For 8 films with (001) faces, the electron affinity and band gap given here were obtained from optB88-vdW calculations carried out with SIESTA. The crystal structures used here had been relaxed beforehand with PBEsol.

```
crystal        crystal structure             film  electron affinity (eV)  band gap (eV)
Y2O3(001)                P-42_1c            8.8 Å                   1.444          2.639
Ba2PbO4(001)              I4/mmm           19.9 Å                   2.370          1.297
Ta3N5(001)                  Cmcm           15.4 Å                   3.670          1.140
Ge(001)                  diamond  8.5 Å, H-capped                   3.767          1.202
ZrGeO4(001)               I4_1/a           10.5 Å                   3.843          3.786
TiO2(001)                   Pnma            9.0 Å                   3.967          2.639
TiMoN2O2(001)               C2/m            6.3 Å                   5.081          1.339
Hf3TiO8(001)                Immm           10.1 Å                   5.442          1.520
```

At one end of the range stands ZrGeO4(001), whose band gap of 3.786 eV is the largest in the table, and at the other end Ta3N5(001), with 1.140 eV. No evident connection between the electron affinity and the band gap emerges from these data.